# Calculated basal-plane Drude plasma energy and minimum optical phonon frequency of crystals of space group I4/mmm

The table collects PBEsol results from VASP for the basal-plane Drude plasma energy and minimum optical phonon frequency of 13 crystals of space group I4/mmm.

```json
[
  {"crystal": "RbSe2", "basal-plane Drude plasma energy (eV)": 2.0, "min. optical phonon at Γ (cm⁻¹)": 54.3},
  {"crystal": "CaRu2P2", "basal-plane Drude plasma energy (eV)": 3.9, "min. optical phonon at Γ (cm⁻¹)": 165.0},
  {"crystal": "NbAu2", "basal-plane Drude plasma energy (eV)": 4.0, "min. optical phonon at Γ (cm⁻¹)": 134.4},
  {"crystal": "SrCu2As2", "basal-plane Drude plasma energy (eV)": 4.1, "min. optical phonon at Γ (cm⁻¹)": -50.1},
  {"crystal": "Zr3Sn", "basal-plane Drude plasma energy (eV)": 4.2, "min. optical phonon at Γ (cm⁻¹)": 127.2},
  {"crystal": "NbPd3", "basal-plane Drude plasma energy (eV)": 4.8, "min. optical phonon at Γ (cm⁻¹)": 154.9},
  {"crystal": "LuCu2Si2", "basal-plane Drude plasma energy (eV)": 5.0, "min. optical phonon at Γ (cm⁻¹)": 118.7},
  {"crystal": "CuPd2", "basal-plane Drude plasma energy (eV)": 6.4, "min. optical phonon at Γ (cm⁻¹)": 128.9},
  {"crystal": "FeNi2", "basal-plane Drude plasma energy (eV)": 6.5, "min. optical phonon at Γ (cm⁻¹)": 183.4},
  {"crystal": "Ag3Pd", "basal-plane Drude plasma energy (eV)": 7.1, "min. optical phonon at Γ (cm⁻¹)": 127.1},
  {"crystal": "W2Mo3", "basal-plane Drude plasma energy (eV)": 8.1, "min. optical phonon at Γ (cm⁻¹)": 109.0},
  {"crystal": "HfNb2CN2", "basal-plane Drude plasma energy (eV)": 8.5, "min. optical phonon at Γ (cm⁻¹)": 123.0},
  {"crystal": "Ta3Nb2", "basal-plane Drude plasma energy (eV)": 8.8, "min. optical phonon at Γ (cm⁻¹)": 64.2}
]
```

Knowing the minimum optical phonon frequency of a crystal here says little about its basal-plane Drude plasma energy. Close agreement in minimum optical phonon frequency, 127.2 cm⁻¹ for Zr3Sn and 127.1 cm⁻¹ for Ag3Pd, comes with a clear difference in basal-plane Drude plasma energy, 4.2 eV and 7.1 eV. We mark imaginary frequencies with a minus sign in the phonon table. Their presence shows that this form of the structure is not stable.